These are my PBEsol results from VASP for 10 crystals that contain bromine, listing the density, Poisson's ratio and Young's modulus of each.

```
crystal            structure  density (g/cm³)  Poisson's ratio  Young's modulus (GPa)
K2SeBr6                Fm-3m             3.81           0.2912                  19.04
Zn6P3IBr2               P31m             4.45           0.3053                  36.52
Na4Br3Cl               Pm-3m             3.06           0.2615                  32.54
Cs2BrCl                P-3m1             3.62           0.3031                  16.10
KPbBr3      cubic perovskite             4.01           0.3403                  20.62
CsSnI2Br              P4/mmm             4.42           0.3046                  22.65
RbKIBr                P4/mmm             3.27           0.2854                  16.46
RbNaBr2               P4/mmm             3.24           0.2856                  21.27
KBrF4                 I4/mcm             3.06           0.3242                  23.31
Mg4AsBr4Cl               P-6             3.19           0.3525                  27.08
```

I can't see any clear relation between the density and the Poisson's ratio in this table. The density of RbNaBr2 (3.24 g/cm³) is very close to that of Mg4AsBr4Cl (3.19 g/cm³). Their Poisson's ratio is not: I get 0.2856 and 0.3525. I should add that a calculation like this does not show whether all of these crystals can be made, and some exist only on paper.